The values in the table are computed ones: the formation energy and minimum direct gap of 9 crystals that contain barium, from HSE06 runs in VASP 6.6.1.

```
crystal	structure	formation energy (eV/atom)	minimum direct gap (eV)
BaSrO2	P4/mmm	-2.659	3.608
Ba2ZnAsN	P2_1/m	-0.845	1.470
Ba2LaTaO6	C2/m	-3.244	5.205
Ba2Sn3O8	C2/m	-2.155	4.453
BaHf2PbO6	Imm2	-3.108	5.146
Ba2ZrSnO6	P4/mmm	-2.899	4.379
Ba2SrS3	Immm	-2.286	3.378
BaSrPb2O6	Imm2	-1.735	0.887
Ba2LaTaO6	R-3	-3.243	5.269
```

There is a tendency in the table: a higher formation energy mostly comes with a smaller minimum direct gap. The tendency does not hold for Ba2Sn3O8 and BaSrO2. The formation energy of Ba2Sn3O8 is higher, -2.155 eV/atom compared with -2.659 eV/atom, but its minimum direct gap, 4.453 eV, is larger than that of BaSrO2, 3.608 eV. Averaged over the 3 crystals that contain strontium, the minimum direct gap is 2.624 eV. For the remaining crystals the average is 4.320 eV.